Below are r2SCAN results for 7 crystals of three elements. The calculations were run in GPAW 26.7.0 and give the Poisson's ratio, estimated Vickers hardness and maximum zone-centre phonon frequency without LO shift of each crystal.

| crystal | structure | Poisson's ratio | estimated Vickers hardness (GPa) | max. phonon at Γ, no LO shift (cm⁻¹) |
|---|---|---|---|---|
| AlB3As4 | Amm2 | 0.1920 | 13.18 | 679 |
| Ga2AsP | P-4m2 | 0.2408 | 7.76 | 357 |
| Ga3InAs4 | P-43m | 0.2561 | 6.22 | 257 |
| Ga2SbAs | P-4m2 | 0.2371 | 6.01 | 249 |
| In3As2P | I-4m2 | 0.2846 | 4.68 | 304 |
| In4SbP3 | P-43m | 0.2863 | 4.61 | 303 |
| Ga2InSb3 | P3m1 | 0.2590 | 4.25 | 216 |

Of all crystals listed, In4SbP3 has the highest Poisson's ratio (0.2863). AlB3As4 has the lowest Poisson's ratio (0.1920). In this table, the estimated Vickers hardness mostly falls as the Poisson's ratio rises. A few crystals may depart from this. The trend does not hold for Ga2AsP and Ga2SbAs. Ga2AsP has a higher Poisson's ratio than Ga2SbAs (0.2408 and 0.2371). Its estimated Vickers hardness of 7.76 GPa is still higher than the 6.01 GPa of Ga2SbAs.